### Crystals with the wurtzite structure: computed band gaps

Below you will find band gaps of 14 crystals with the wurtzite structure. The numbers come from PBE calculations run in VASP. We did not relax the structures in this step. That had already been done with PBEsol. Unlike the other columns, mean atomic mass follows from the chemical formula alone.

```
crystal,mean atomic mass (u),band gap (eV)
ZnSe,72,1.41
SiGe,50,0.45
LiBr,43,4.97
CdS,72,1.25
HgSe,140,0.00
CuCl,49,0.69
SiC,20,2.27
ZnS,49,2.30
WP,107,0.00
GeSn,96,0.00
WC,98,0.00
CdSe,96,0.67
AgBr,94,1.06
InN,64,0.00
```

The series ZnSe 1.41 eV, CdSe 0.67 eV, HgSe 0.00 eV swaps one element for the next one down its group, and the band gap goes down each time. Sorting by mean atomic mass mostly sorts by band gap in reverse: crystals with a higher mean atomic mass generally show a smaller band gap. CdSe goes against this: its mean atomic mass is higher than that of InN (96 u against 64 u), yet its band gap is larger (0.67 eV against 0.00 eV). Another exception is ZnSe compared with CuCl. ZnSe has the higher mean atomic mass (72 u against 49 u), yet its band gap of 1.41 eV is larger than the 0.69 eV of CuCl.